**Computed maximum gap near the Fermi level, maximum shift of a host atom and outward shift of the neighbours of point defects in crystals that contain carbon**

For 8 point defects in crystals that contain carbon the maximum gap near the Fermi level, maximum shift of a host atom and outward shift of the neighbours were computed with GFN1-xTB, using tblite, and the results are listed below.

```
crystal,crystal structure,defect,max. gap near the Fermi level (eV),max. shift of a host atom (Å),mean outward shift of neighbours (Å)
Si3SnC4,P-43m,"C-on-Si antisite, cell of 32 atoms",2.0,0.3,-0.3
TiSi4C5,Cm,"C-on-Si antisite (site 4 of 4), cell of 30 atoms",0.9,0.3,-0.3
TiSi3C4,Pmm2,"Ti vacancy, cell of 31 atoms",0.3,0.8,-0.2
SiC,P6_3mc,"C vacancy (site 2 of 2), −0.75% biaxial strain in the (0001) plane, cell of 31 atoms",0.5,0.2,-0.1
Si3C5,P-43m,"C vacancy (next to 1 C), cell of 31 atoms",0.7,0.2,0.1
SiC4,R3m,"C vacancy (site 4 of 8), cell of 39 atoms",0.5,0.2,0.2
GeC,P-6m2,"Ge vacancy, cell of 35 atoms",0.5,0.2,0.2
Si4SnC5,R3m,"Si vacancy (site 1 of 4), cell of 39 atoms",1.1,0.4,0.3
```

The maximum shift of a host atom does not say much about the maximum gap near the Fermi level here. The two do not follow any clear pattern. Looking at the maximum gap near the Fermi level, the range runs from 0.3 eV for the Ti vacancy in TiSi3C4 up to 2.0 eV for the C-on-Si antisite in Si3SnC4.